### Defect formation energy, maximum shift of a host atom and outward shift of the neighbours of titanium vacancies in crystals that contain silicon

This table gives calculated defect formation energy, maximum shift of a host atom and outward shift of the neighbours for 8 titanium vacancies in crystals that contain silicon. All values come from PET-MAD-S 1.6 calculations that we run in UPET.

```
crystal	crystal structure	defect	defect formation energy (eV)	max. shift of a host atom (Å)	mean outward shift of neighbours (Å)
HfTi3Si8	C222	Ti vacancy (site 1 of 2), cell of 23 atoms	4.0	0.166	-0.047
TiSiGe	F222	Ti vacancy (next to 6 Ge and 4 Si), cell of 35 atoms	3.5	0.146	-0.056
TiWSi4	F222	Ti vacancy, cell of 35 atoms	3.3	0.104	-0.037
HfTi7Si8	Pm	Ti vacancy (site 2 of 7), cell of 31 atoms	3.2	0.136	-0.076
HfTiSi4	Amm2	Ti vacancy, −2.4% biaxial strain in the (010) plane, cell of 29 atoms	3.0	0.176	-0.097
Hf2Ti5IrSi8	Pm	Ti vacancy (site 3 of 5), cell of 31 atoms	3.0	0.190	-0.088
Ti3PtSi4	Pm	Ti vacancy (site 2 of 3), cell of 31 atoms	2.3	0.170	-0.054
Ti5Nb3Si8	Cmmm	Ti vacancy (site 3 of 3), cell of 31 atoms	1.7	0.171	-0.080
```

Most crystals follow one pattern here: the larger the outward shift of the neighbours, the smaller the maximum shift of a host atom. Compared with the Ti vacancy in HfTi7Si8, the Ti vacancy in HfTi3Si8 goes against the trend. It has a larger outward shift of the neighbours, −0.047 Å instead of −0.076 Å, and still its maximum shift of a host atom of 0.166 Å is larger than the 0.136 Å of the Ti vacancy in HfTi7Si8. Each defect is neutral, and its energy refers to exchange of atoms with the pure elements.